The table lists the mean nearest-neighbour distance and formation energy of 10 crystals of space group Amm2 that contain germanium. All values come from calculations with r2SCAN in VASP 6.6.1.

| crystal | mean nearest-neighbour distance (Å) | formation energy (eV/atom) |
|---|---|---|
| HfGeO3 | 1.943 | -2.62 |
| ZrGeO3 | 1.944 | -2.53 |
| TiGeO3 | 1.846 | -2.37 |
| La2Zn6Ge2Sn | 2.672 | -0.47 |
| ZnCdCu4Ge2Se8 | 2.418 | -0.42 |
| NiIrGe | 2.360 | -0.14 |
| Si5Ge2Sn | 2.400 | 0.08 |
| AgAu2Ge | 2.851 | 0.12 |
| Ge7Pb | 2.494 | 0.12 |
| SiGe6Pb | 2.486 | 0.14 |

No crystal here exceeds SiGe6Pb in formation energy (0.14 eV/atom), and none falls below HfGeO3 (-2.62 eV/atom). Crystals with a higher formation energy tend to have a larger mean nearest-neighbour distance as well, though not in every case. Compared with La2Zn6Ge2Sn, Si5Ge2Sn has a higher formation energy (0.08 eV/atom against -0.47 eV/atom) and still a mean nearest-neighbour distance that is smaller (2.400 Å against 2.672 Å). In the series TiGeO3 -2.37 eV/atom, ZrGeO3 -2.53 eV/atom, HfGeO3 -2.62 eV/atom, one element moves down its group of the periodic table, and the formation energy falls at each step. Averaged over the 3 crystals that contain oxygen, the formation energy is -2.51 eV/atom. The remaining crystals average -0.08 eV/atom.